**Crystals of the CsCl type: density and volume per atom**

This table contains calculated values of density and volume per atom for 10 crystals of the CsCl type. The calculations used PET-OMat-S+D3(BJ) and were carried out in UPET. Mean atomic masses are obtained from the formulas, not from the calculations.

| crystal | mean atomic mass (u) | density (g/cm³) | volume per atom (Å³) |
|---|---|---|---|
| CsAu | 164.9 | 7.2 | 38.2 |
| CsI | 129.9 | 4.5 | 47.7 |
| BaSe | 108.2 | 5.8 | 31.0 |
| CsBr | 106.4 | 4.4 | 40.0 |
| SrSe | 83.3 | 5.2 | 26.8 |
| RbBr | 82.7 | 4.0 | 34.7 |
| CsF | 76.0 | 5.2 | 24.4 |
| RbCl | 60.5 | 3.3 | 30.3 |
| CaSe | 59.5 | 4.3 | 23.3 |
| NaCl | 29.2 | 2.4 | 20.2 |

Crystals with a larger volume per atom mostly have a higher mean atomic mass as well. Compare CsI (volume per atom 47.7 Å³, mean atomic mass 129.9 u) with CsAu (volume per atom 38.2 Å³, mean atomic mass 164.9 u). Here the crystal with the larger volume per atom has the lower mean atomic mass. The largest volume per atom in the table belongs to CsI (47.7 Å³), the smallest to NaCl (20.2 Å³).